We calculated the net spin moments per atom of 9 crystals that contain germanium with optB88-vdW, using VASP, and collected the results in this table. The structures used here come from an earlier relaxation with PBEsol. No calculation is needed for the mean atomic mass, since the formula fixes it.

| crystal | structure | mean atomic mass (u) | net moment per atom (μB) |
|---|---|---|---|
| GaCo4Ge3 | R3 | 65.4 | 0.1 |
| LaCrGe3 | P6_3/mmc | 81.8 | 0.2 |
| CoAg2GeSe4 | Pmn2_1 | 82.9 | 0.3 |
| Co3Ge2 | P-6m2 | 64.4 | 0.4 |
| Fe2GeC4 | spinel | 33.2 | 0.4 |
| Mn2SiGe | P2_1 | 52.6 | 0.5 |
| MnAlGe | P4/nmm | 51.5 | 0.6 |
| Fe2GeN4 | spinel | 34.3 | 0.6 |
| GeFe2O4 | spinel | 35.5 | 1.1 |

The mean atomic mass and the net spin moment per atom mostly move in opposite directions, so a higher mean atomic mass usually means a smaller net spin moment per atom. Not every pair fits. The mean atomic mass of MnAlGe is higher than that of Fe2GeC4 (51.5 u against 33.2 u), and still the net spin moment per atom of MnAlGe is larger (0.6 μB against 0.4 μB). A further case is CoAg2GeSe4 compared with GaCo4Ge3. With 82.9 u against 65.4 u, the mean atomic mass of CoAg2GeSe4 is higher, yet its net spin moment per atom is larger: 0.3 μB for CoAg2GeSe4 and 0.1 μB for GaCo4Ge3.